### Tabulated mean nearest-neighbour distance and longitudinal speed of sound for crystals of space group Cc

Here we turn to 16 crystals of space group Cc. Their mean nearest-neighbour distance and longitudinal speed of sound, as listed in the table, come from calculations with SevenNet-0 performed in SevenNet.

```
crystal    mean nearest-neighbour distance (Å)  longitudinal speed of sound (km/s)
Li2GeS3                                 2.2820                                 4.2
Li2SnTe3                                2.7385                                 2.4
Al2TeSeS                                2.3817                                 3.3
TiSiP2O                                 1.9358                                 4.3
TiSiN2O                                 1.7183                                 7.7
Na4GeO3                                 2.0973                                 4.5
AlGaInN3                                1.9599                                 7.0
Mg2SiGeO6                               1.7632                                 6.8
WMoN2                                   2.1437                                 6.7
AlGaTeSeS                               2.3922                                 3.1
GaIn2Sb3                                2.7622                                 3.2
AlInO3                                  1.8385                                 5.8
Ge3Sn3N8                                1.9099                                 5.9
Zr2SiN4                                 1.8928                                 6.9
GaCdCuS3                                2.3381                                 4.5
SiGeSnO6                                1.7333                                 5.7
```

Where the longitudinal speed of sound is higher, the mean nearest-neighbour distance is usually smaller. A comparison of AlGaInN3 with SiGeSnO6 runs the other way. With 7.0 km/s against 5.7 km/s, the longitudinal speed of sound of AlGaInN3 is higher, while its mean nearest-neighbour distance, 1.9599 Å against 1.7333 Å, is larger. At the upper end of the mean nearest-neighbour distance values stands GaIn2Sb3 with 2.7622 Å. The lower end is held by TiSiN2O, with 1.7183 Å.